Table of transverse speed of sound, elastic constant C33 and elastic constant C44 for crystals that contain bismuth

The table contains 13 crystals that contain bismuth together with their transverse speed of sound, elastic constant C33 and elastic constant C44, which were calculated with PBEsol in the unnamed plane-wave code.

| crystal | structure | transverse speed of sound (km/s) | C33 (GPa) | C44 (GPa) |
|---|---|---|---|---|
| LiIn2BiSe2 | I-4m2 | 1.52 | 31.55 | 18 |
| MgGeBi2 | I-42d | 1.36 | 42.79 | 16 |
| BaAgBi | P6_3/mmc | 1.77 | 44.10 | 23 |
| Bi4Se3 | R-3m | 1.55 | 48.80 | 30 |
| NaBiSe2 | R-3m | 1.90 | 50.00 | 22 |
| CaCdBiF | P4/nmm | 1.61 | 61.56 | 17 |
| AlGaBi2 | I-42d | 1.79 | 62.12 | 28 |
| Ga2InBi2P | P3m1 | 1.67 | 89.90 | 17 |
| Mg4Bi2O | I4/mmm | 2.03 | 102.32 | 18 |
| AuBi | NiAs type | 1.25 | 160.84 | 28 |
| NaHf2BiO6 | R3 | 2.85 | 176.30 | 71 |
| Ba2NbBiO6 | P4/mmm | 2.93 | 236.25 | 42 |
| ScAlBi2O6 | P4/mmm | 3.44 | 329.56 | 85 |

I found that a higher elastic constant C33 usually went together with a higher transverse speed of sound. This did not hold for AuBi and BaAgBi. The elastic constant C33 of AuBi was higher, 160.84 GPa against 44.10 GPa, yet its transverse speed of sound was lower, 1.25 km/s against 1.77 km/s. A second departure from the tendency appeared for Ga2InBi2P against NaBiSe2. The higher elastic constant C33 belonged to Ga2InBi2P (89.90 GPa, compared with 50.00 GPa for NaBiSe2), but the transverse speed of sound we calculated for Ga2InBi2P (1.67 km/s) is lower than that for NaBiSe2 (1.90 km/s).